Calculated maximum zone-centre phonon frequency without LO shift and minimum optical phonon frequency of crystals of space group P3m1

For 10 crystals of space group P3m1, we report the maximum zone-centre phonon frequency without LO shift and minimum optical phonon frequency as obtained from calculations with MACE-MPA-0, run in MACE 0.3.16. The mean atomic mass in the table is not a result of the calculations but follows directly from the chemical formula.

| crystal | max. phonon at Γ, no LO shift (cm⁻¹) | min. optical phonon at Γ (cm⁻¹) | mean atomic mass (u) |
|---|---|---|---|
| Zn5PbTe5Se | 184 | 11 | 104.3 |
| Mg3Hg5SeS7 | 339 | 15 | 86.2 |
| SiSnC4 | 1096 | 19 | 32.5 |
| Pd5Ru2Si2Ge2 | 292 | 21 | 85.1 |
| MgZnHgS3 | 345 | 36 | 64.4 |
| Zn3CuO4 | 491 | 53 | 40.5 |
| Si2Ge2SnC | 573 | 58 | 55.4 |
| SrHfCO | 458 | 91 | 73.5 |
| AlGaAsN | 475 | 133 | 46.4 |
| Nb3W2Mo | 254 | 136 | 123.7 |

In general, the maximum zone-centre phonon frequency without LO shift runs against the mean atomic mass: where the mean atomic mass is higher, the maximum zone-centre phonon frequency without LO shift is usually lower. An example that runs the other way is Mg3Hg5SeS7, whose mean atomic mass of 86.2 u is higher than the 85.1 u of Pd5Ru2Si2Ge2, while its maximum zone-centre phonon frequency without LO shift, 339 cm⁻¹, is higher than the 292 cm⁻¹ found for Pd5Ru2Si2Ge2. For the 3 crystals that contain carbon, the mean maximum zone-centre phonon frequency without LO shift comes to 709 cm⁻¹, against 340 cm⁻¹ for the other entries.